### Films that contain platinum: density of states near the Fermi level and work function

In this example we look at 8 films that contain platinum. For each of them the table gives the density of states near the Fermi level and work function, all calculated with rSCAN using GPAW. For these calculations we started from crystal structures that had been relaxed with PBE.

| crystal | crystal structure | film | DOS within 0.2 eV of the Fermi level (states/eV per atom) | work function (eV) |
|---|---|---|---|---|
| PtIr(111) | – | 9 Å, Ir at the surface | 1.9 | 5.791 |
| FeCoPt(0001) | – | 12 Å, Pt at the surface | 0.6 | 5.133 |
| Pt2W5Si5Ge3(110) | – | 12 Å, Pt at the surface | 0.5 | 5.050 |
| PtGe(100) | Pnma | 8.7 Å | 0.4 | 4.964 |
| Pt2SiGe(010) | Pmn2_1 | 11.6 Å | 0.3 | 4.948 |
| PtGe2(010) | Pnnm | 6.3 Å | 0.5 | 4.784 |
| Al2Pt(110) | antifluorite | 12.6 Å | 0.4 | 4.633 |
| Pt2Si3(0001) | P6_3/mmc | 18.2 Å | 0.3 | 4.413 |

If we sort the table by work function, PtIr(111) comes out on top with 5.791 eV, and Pt2Si3(0001) sits at the bottom with 4.413 eV. There is a clear trend between the work function and the density of states near the Fermi level. On the whole, the crystals with a larger work function also show a higher density of states near the Fermi level. The comparison of PtGe(100) with PtGe2(010) goes against the trend. Although PtGe(100) has the larger work function of the two, 4.964 eV rather than 4.784 eV, its density of states near the Fermi level is lower: 0.4 states/eV per atom against 0.5 states/eV per atom.